The Young's modulus, volume per atom and Poisson's ratio given here for 13 crystals that contain hafnium are computed values. They come from SevenNet-l3i5 calculations carried out with SevenNet. Unlike the other columns, the mean atomic mass is not computed. It is fixed by the composition.

```json
[
  {"crystal": "Hf2SiGeO8", "structure": "Cmm2", "Young's modulus (GPa)": 295.0, "volume per atom (Å³)": 10.7, "mean atomic mass (u)": 48.8, "Poisson's ratio": 0.270},
  {"crystal": "HfWCN", "structure": "P3m1", "Young's modulus (GPa)": 283.3, "volume per atom (Å³)": 11.1, "mean atomic mass (u)": 97.1, "Poisson's ratio": 0.349},
  {"crystal": "Zr2HfTiN4", "structure": "I-4m2", "Young's modulus (GPa)": 330.3, "volume per atom (Å³)": 11.5, "mean atomic mass (u)": 58.1, "Poisson's ratio": 0.287},
  {"crystal": "ZrHfTaN3", "structure": "P3m1", "Young's modulus (GPa)": 245.8, "volume per atom (Å³)": 11.5, "mean atomic mass (u)": 82.1, "Poisson's ratio": 0.347},
  {"crystal": "ZrHf2NbN4", "structure": "I-4m2", "Young's modulus (GPa)": 275.4, "volume per atom (Å³)": 11.7, "mean atomic mass (u)": 74.6, "Poisson's ratio": 0.331},
  {"crystal": "ZrHfN2", "structure": "C2", "Young's modulus (GPa)": 316.4, "volume per atom (Å³)": 12.0, "mean atomic mass (u)": 74.4, "Poisson's ratio": 0.292},
  {"crystal": "Zr2HfCN2", "structure": "I4/mmm", "Young's modulus (GPa)": 349.5, "volume per atom (Å³)": 12.4, "mean atomic mass (u)": 66.8, "Poisson's ratio": 0.267},
  {"crystal": "HfTiPb2O6", "structure": "Amm2", "Young's modulus (GPa)": 111.7, "volume per atom (Å³)": 13.9, "mean atomic mass (u)": 73.7, "Poisson's ratio": 0.335},
  {"crystal": "HfRuSi2", "structure": "Pmma", "Young's modulus (GPa)": 149.3, "volume per atom (Å³)": 15.8, "mean atomic mass (u)": 83.9, "Poisson's ratio": 0.331},
  {"crystal": "ZrHf3V2Re6", "structure": "P3m1", "Young's modulus (GPa)": 29.7, "volume per atom (Å³)": 17.2, "mean atomic mass (u)": 153.8, "Poisson's ratio": 0.479},
  {"crystal": "Zr3HfV2Re6", "structure": "P3m1", "Young's modulus (GPa)": 31.2, "volume per atom (Å³)": 17.4, "mean atomic mass (u)": 139.3, "Poisson's ratio": 0.478},
  {"crystal": "HfNb2", "structure": "cubic Laves", "Young's modulus (GPa)": 15.7, "volume per atom (Å³)": 19.8, "mean atomic mass (u)": 121.4, "Poisson's ratio": 0.481},
  {"crystal": "Hf5Se4", "structure": "I4/m", "Young's modulus (GPa)": 92.1, "volume per atom (Å³)": 21.9, "mean atomic mass (u)": 134.3, "Poisson's ratio": 0.311}
]
```

Of all crystals listed, HfNb2 has the highest Poisson's ratio (0.481). Zr2HfCN2 has the lowest Poisson's ratio (0.267). In this table, the Young's modulus mostly falls as the Poisson's ratio rises. A few crystals may depart from this. Compare HfWCN with Hf5Se4. The Poisson's ratio is 0.349 for HfWCN and 0.311 for Hf5Se4. The Young's modulus, however, is 283.3 GPa for HfWCN and 92.1 GPa for Hf5Se4, so that of HfWCN is higher.